## Density and volume per atom of crystals that contain oxygen, calculated values

Using UPET 0.3.1 at the PET-MAD-S 1.6 level, I obtained the density and volume per atom of 13 crystals that contain oxygen, as listed below. I did not calculate the mean atomic mass. It is fixed by the chemical formula alone.

| crystal | structure | density (g/cm³) | volume per atom (Å³) | mean atomic mass (u) |
|---|---|---|---|---|
| Co3Pd2PtO6 | C2/m | 9.203 | 10.235 | 56.73 |
| GeSnO4 | I4_1/a | 6.810 | 10.376 | 42.56 |
| SiCO4 | P2_1 | 2.731 | 10.548 | 17.35 |
| LiNiIO6 | P312 | 4.894 | 10.877 | 32.06 |
| Sc2O3 | C2/m | 4.131 | 11.088 | 27.58 |
| Na3In2CoO6 | C2/m | 5.546 | 11.316 | 37.79 |
| Mg5ZnO6 | P31m | 3.320 | 11.793 | 23.57 |
| TiWO4 | Cm | 6.605 | 12.390 | 49.28 |
| CuAuRe2O8 | I-4 | 7.696 | 13.681 | 63.41 |
| La2ScTaO7 | Cmmm | 6.564 | 14.159 | 55.97 |
| MgCd2SnO4 | P4mm | 6.109 | 14.673 | 53.98 |
| Ba4Ti2PtO10 | Cmce | 6.523 | 14.977 | 58.83 |
| LaSO | Cmce | 5.336 | 19.393 | 62.32 |

The density ranges from 2.731 g/cm³ for SiCO4 up to 9.203 g/cm³ for Co3Pd2PtO6. In most cases, the crystal with the higher density also has the higher mean atomic mass. I note an exception in GeSnO4 and LaSO: GeSnO4 has the higher density (6.810 g/cm³, against 5.336 g/cm³ for LaSO), while its mean atomic mass of 42.56 u is lower than the 62.32 u of LaSO. More room per atom makes LaSO the less dense crystal, even with its heavier atoms: the volume per atom is 19.393 Å³ for LaSO and 10.376 Å³ for GeSnO4.